# Ionisation energy, electron affinity and band gap across films with (11-20) faces

The table holds calculated ionisation energy, electron affinity and band gap for 12 films with (11-20) faces. All runs used PBEsol+D3 in GPAW. I used structures that had already been relaxed with r2SCAN.

| crystal | crystal structure | film | ionisation energy (eV) | electron affinity (eV) | band gap (eV) |
|---|---|---|---|---|---|
| MgSe(11-20) | wurtzite | 4.2 Å | 6.406 | 3.274 | 3.1 |
| GaInS3(11-20) | R3c | 9.5 Å | 6.317 | 5.291 | 1.0 |
| MgBeHgS3(11-20) | P3m1 | 7.7 Å | 5.849 | 3.907 | 1.9 |
| AlP(11-20) | wurtzite | 9.7 Å | 5.782 | 3.925 | 1.9 |
| ZnHgTeS(11-20) | P3m1 | 8.6 Å | 5.578 | 4.369 | 1.2 |
| GaInP2(11-20) | P3m1 | 6.0 Å | 5.565 | 4.469 | 1.1 |
| MgCd2Te2Se(11-20) | P3m1 | 6.7 Å | 5.515 | 3.695 | 1.8 |
| ZnHgTeSe(11-20) | R3m | 8.6 Å | 5.270 | 4.142 | 1.1 |
| Al2GaAs3(11-20) | P3m1 | 8.0 Å | 5.174 | 4.058 | 1.1 |
| Al2InBP4(11-20) | P3m1 | 5.6 Å | 5.087 | 4.763 | 0.3 |
| Al2GaN3(11-20) | P-3m1 | 5.8 Å | 4.688 | 4.418 | 0.3 |
| InAlSb2(11-20) | R3m | 9.0 Å | 4.674 | 3.804 | 0.9 |

As a rule, the ionisation energy is higher where the band gap is larger, with some exceptions. I note an exception in MgCd2Te2Se(11-20) and GaInS3(11-20). The band gap is 1.8 eV for MgCd2Te2Se(11-20) and 1.0 eV for GaInS3(11-20), and the ionisation energy is 5.515 eV and 6.317 eV, so the ionisation energy of MgCd2Te2Se(11-20) is lower.